For 12 crystals of space group P4/nmm I computed the band gap, density and volume per atom with PBE+D3(BJ) in the unnamed plane-wave code, and the results are collected in the table below. The mean atomic mass in the table is not a calculated result but follows directly from the formula.

```
crystal    band gap (eV)  mean atomic mass (u)  density (g/cm³)  volume per atom (Å³)
PtSO               0.000                    81            10.69                12.592
GaBi               0.000                   139             8.93                25.922
Bi2S2O             0.891                   100             7.65                21.620
ZnHgSn2O4          0.000                    71             7.56                15.578
ZnCdSn2O4          1.013                    60             6.41                15.524
SnO                0.000                    67             6.38                17.523
BaO                3.496                    77             6.24                20.388
SnSO               0.000                    56             5.90                15.633
YIO                3.433                    77             5.51                23.265
MgSnO2             1.536                    44             5.01                14.510
MgO                1.828                    20             2.24                14.944
NaHO               3.462                    13             2.14                10.366
```

As a rough rule in this table, the density is higher for crystals whose mean atomic mass is higher, although not every pair follows it. The trend breaks for YIO relative to ZnCdSn2O4, where a higher mean atomic mass (77 u rather than 60 u) comes with a density that is lower, namely 5.51 g/cm³ rather than 6.41 g/cm³. Although its atoms are heavier, YIO is the less dense of the two because they take up more room, with a volume per atom of 23.265 Å³ against 15.524 Å³ for ZnCdSn2O4. Since density is mean atomic mass divided by volume per atom, the larger volume accounts for it. PtSO has the highest density in the table at 10.69 g/cm³, while NaHO has the lowest at 2.14 g/cm³.